Density, formation energy and volume per atom of crystals of space group P3m1 that contain nitrogen

We calculated the density, formation energy and volume per atom of 10 crystals of space group P3m1 that contain nitrogen. The method was PBE. The calculations ran in VASP.

```
crystal,density (g/cm³),formation energy (eV/atom),volume per atom (Å³)
TiHgSbN,6.5,0.1849,24.457
AlGa2SbAs2N2,5.4,-0.0486,17.812
GaIn2N3,6.4,-0.0221,14.658
YGa2N3,5.4,-0.6566,13.921
Al3In3B2N8,5.1,-0.3396,11.416
Sc2TaNbN4,7.9,-1.5731,10.962
Cr2W2PN3,11.1,-0.2629,10.223
ZrCrMo4N6,8.3,-0.5445,10.173
VWN2,11.4,-0.6847,9.531
NbV5C3N3,6.3,-0.7549,9.294
```

- The formation energy ranges from −1.5731 eV/atom for Sc2TaNbN4 to 0.1849 eV/atom for TiHgSbN.
- Crystals with a larger volume per atom mostly have a higher formation energy as well.
- The tendency does not hold for YGa2N3 and Cr2W2PN3. The volume per atom of YGa2N3 is 13.921 Å³, that of Cr2W2PN3 is 10.223 Å³. The formation energy of YGa2N3 is −0.6566 eV/atom, that of Cr2W2PN3 is −0.2629 eV/atom, so it is lower for YGa2N3.